For 9 films that contain oxygen, I ran HSE06 calculations in the unnamed plane-wave code and collected the band gap and net spin moment per atom in the table below. Before these calculations, the structures had been relaxed with r2SCAN.

| crystal | crystal structure | film | band gap (eV) | net moment per atom (μB) |
|---|---|---|---|---|
| CrAg2O2(10-10) | P-3m1 | 7.6 Å | 0.0 | 0.583 |
| TaCrO4(110) | I4_1md | 7.0 Å | 3.6 | 0.500 |
| NbVO4(110) | I4_1md | 9.4 Å | 2.3 | 0.333 |
| VO2(100) | Pnma | 13.9 Å | 0.0 | 0.333 |
| TiRuO4(010) | Cmmm | 6.6 Å | 1.1 | 0.333 |
| Ba3IrO6(010) | C2/m | 6.0 Å | 2.0 | 0.300 |
| Nb2Cu3O8(010) | P-1 | 4.8 Å | 3.3 | 0.231 |
| CrIn2TeO8(010) | Cmmm | 10.3 Å | 1.5 | 0.167 |
| NbNiO4(001) | P2/c | 5.0 Å | 2.1 | 0.167 |

The 3 crystals that contain chromium have a mean net spin moment per atom of 0.417 μB, against 0.283 μB for the rest. For this set, knowing the band gap tells you little about the net spin moment per atom.